Below are the effective electron mass and band gap of 7 crystals that contain zinc, obtained from PBEsol calculations in GPAW.

| crystal | electron mass (mₑ) | band gap (eV) |
|---|---|---|
| CaZn2Cd3S6 (P3m1) | 0.17 | 1.4 |
| Zn8Te4SeS3 (I-4m2) | 0.11 | 0.9 |
| ZnSeO3 (Pbca) | 0.96 | 4.0 |
| ZnCd3F8 (Cmmm) | 0.42 | 2.7 |
| Zn3TeO6 (R3) | 0.22 | 1.2 |
| ZnCdSi2S6 (R3) | 0.57 | 1.4 |
| MgZn5Te6 (R3) | 0.10 | 1.3 |

Ordered by band gap, the crystals fall roughly into the same order of effective electron mass. CaZn2Cd3S6 is an exception: its band gap is larger than that of Zn3TeO6 (1.4 eV against 1.2 eV), yet its effective electron mass is smaller (0.17 mₑ against 0.22 mₑ). ZnSeO3 has the largest band gap in the table, at 4.0 eV, and Zn8Te4SeS3 the smallest, at 0.9 eV.